### Crystals that contain vanadium and their calculated Fermi velocity, formation energy and density

For each of 10 crystals that contain vanadium, the workflow calculated the Fermi velocity, formation energy and density with LDA, using VASP. The results are collected in the following table.

```
crystal	mean Fermi velocity (×10⁵ m/s)	formation energy (eV/atom)	density (g/cm³)
V3Ag (Cu3Au type)	2.542	0.34	7.972
TaVSiC (R3m)	3.592	-0.44	9.082
VNi2 (Immm)	3.661	-0.28	8.730
VAlRe2 (F-43m)	3.702	-0.12	13.560
ZrVSi2 (Pmmm)	3.719	-0.40	5.579
ZrVC2 (P4/mmm)	4.044	-0.49	6.470
VMoSi2 (Pmmm)	4.897	-0.25	6.407
NbVC2 (P4/mmm)	5.187	-0.50	7.070
TaVSi2 (Pmmm)	5.227	-0.30	8.632
TaVC2 (P4/mmm)	5.315	-0.53	10.750
```

Looking at the density column, VAlRe2 stands at the top with 13.560 g/cm³, whereas ZrVSi2, at 5.579 g/cm³, has the lowest density of the table. The density gives little indication of the Fermi velocity here, since the two do not follow each other in any clear way. A similar density, 8.730 g/cm³ for VNi2 and 8.632 g/cm³ for TaVSi2, does not lead to a similar Fermi velocity here: the values are 3.661 ×10⁵ m/s and 5.227 ×10⁵ m/s.